Calculated values of the mean nearest-neighbour distance, density and formation energy for 9 crystals of space group C2/m that contain molybdenum are summarized below. The calculations used PBE as implemented in the unnamed plane-wave code.

```
crystal    mean nearest-neighbour distance (Å)  density (g/cm³)  formation energy (eV/atom)
NbMo3N4                                   2.18              8.8                       -0.54
Zr2V2WMo                                  2.78              8.9                       -0.10
Zr2NbMoC4                                 2.25              7.4                       -0.63
FeNi2Mo2                                  2.48              9.5                       -0.01
Ni2Mo3                                    2.55              9.8                       -0.02
Hf2V2WMo                                  2.77             11.9                       -0.13
Nb3Mo2N5                                  2.14              8.5                       -0.63
Ti2V2WMo                                  2.69              8.3                       -0.01
TiNbMo2O8                                 2.01              5.6                       -2.26
```

In general, the mean nearest-neighbour distance is larger where the formation energy is higher, with some exceptions. FeNi2Mo2 runs against this trend. Its formation energy is higher than that of Hf2V2WMo (-0.01 eV/atom against -0.13 eV/atom), yet its mean nearest-neighbour distance is smaller (2.48 Å against 2.77 Å). In the series Ti2V2WMo -0.01 eV/atom, Zr2V2WMo -0.10 eV/atom, Hf2V2WMo -0.13 eV/atom, only one element changes, moving down a group of the periodic table, and the formation energy falls at each step.